## Computed minimum optical phonon frequency and shear modulus of crystals that contain carbon

The values of minimum optical phonon frequency and shear modulus shown here for 18 crystals that contain carbon come from GFN1-xTB calculations carried out in tblite.

```
crystal	min. optical phonon at Γ (cm⁻¹)	shear modulus (GPa)
Ti2VC3 (Immm)	229	129
Si4GeC5 (I-4m2)	162	132
HfV3C4 (C2/m)	141	106
SiC (R-3m)	202	125
HfTi3C2N2 (Pmm2)	137	120
TiSi4C5 (I-4m2)	137	93
HfTi5C3N3 (Cm)	122	120
Si3Ge3PbC (Pmm2)	54	38
HfTi3C4 (C2/m)	153	130
Ti5C2N3 (C2/m)	188	122
SiSnC8 (Cm)	160	193
GeSiC2 (P3m1)	181	120
GeSnC14 (P-4m2)	189	228
Ti4CN3 (Pmmm)	94	112
Si5SnC6 (P31m)	160	118
HfTi5C3N3 (Pm)	106	119
Si7SnC8 (F-43m)	151	127
HfTi3C2N2 (Pmmm)	122	122
```

In this set, Si3Ge3PbC has the lowest minimum optical phonon frequency, at 54 cm⁻¹, and Ti2VC3 the highest minimum optical phonon frequency, at 229 cm⁻¹. A higher minimum optical phonon frequency tends to go with a higher shear modulus, although not in every case. This does not hold for Si5SnC6 and HfTi3C2N2 (Pmmm). The minimum optical phonon frequency of Si5SnC6 is higher (160 cm⁻¹ against 122 cm⁻¹), but its shear modulus of 118 GPa is lower than the 122 GPa of HfTi3C2N2 (Pmmm). Another counter-example: although SiC has a higher minimum optical phonon frequency than SiSnC8 (202 cm⁻¹ and 160 cm⁻¹ respectively), its shear modulus is lower, at 125 GPa compared with 193 GPa.